For 13 point defects in crystals that contain beryllium, we calculate the outward shift of the neighbours and maximum shift of a host atom with PET-MAD-S 1.6, running the calculations in UPET 0.3.1, and collect the results in the table below.

```
crystal     crystal structure                                             defect  mean outward shift of neighbours (Å)  max. shift of a host atom (Å)
BeCd3Se2S2               Cmm2                Cd-on-Be antisite, cell of 32 atoms                                   0.3                          0.374
Be2Cd2TeS3               P3m1  Cd-on-Be antisite (site 1 of 2), cell of 32 atoms                                   0.2                          0.311
ZnBe3SeO3                  Pm                       Zn vacancy, cell of 31 atoms                                   0.2                          0.239
HfBe2                  P6/mmm                       Be vacancy, cell of 35 atoms                                   0.1                          0.198
LiBe2             cubic Laves                Li-on-Be antisite, cell of 48 atoms                                   0.1                          0.115
Be4CdCu                 F-43m                       Be vacancy, cell of 23 atoms                                   0.0                          0.099
YTaBe2Si2               P-3m1                       Ta vacancy, cell of 23 atoms                                   0.0                          0.098
TiBe12                 I4/mmm        Be vacancy (12-fold site), cell of 25 atoms                                   0.0                          0.083
Ca2Be4As3P                 Cm   P-on-As antisite (site 3 of 3), cell of 50 atoms                                  −0.1                          0.069
Be2AlGaIr4               R-3m                Be-on-Ga antisite, cell of 32 atoms                                  −0.1                          0.057
BeSiN2                  I-42d                Be-on-Si antisite, cell of 32 atoms                                   0.0                          0.042
BeAu                    P2_13                       Be vacancy, cell of 31 atoms                                   0.0                          0.036
Be                        hcp                       Be vacancy, cell of 35 atoms                                   0.0                          0.025
```

The largest maximum shift of a host atom belongs to the Cd-on-Be antisite in BeCd3Se2S2 (0.374 Å) and the smallest to the Be vacancy in Be (0.025 Å). Where the outward shift of the neighbours is larger, the maximum shift of a host atom tends to be larger too. With an outward shift of the neighbours of 0.0 Å, the Be vacancy in Be outranks the P-on-As antisite in Ca2Be4As3P at −0.1 Å. Its maximum shift of a host atom, however, comes out smaller: 0.025 Å for the Be vacancy in Be against 0.069 Å for the P-on-As antisite in Ca2Be4As3P. The Be vacancy in BeAu and the Be-on-Ga antisite in Be2AlGaIr4 break the pattern too. The Be vacancy in BeAu has the larger outward shift of the neighbours, 0.0 Å against −0.1 Å, yet its maximum shift of a host atom of 0.036 Å is smaller than the 0.057 Å of the Be-on-Ga antisite in Be2AlGaIr4. On average, the maximum shift of a host atom comes to 0.261 Å for the 3 crystals that contain cadmium and to 0.096 Å for the rest.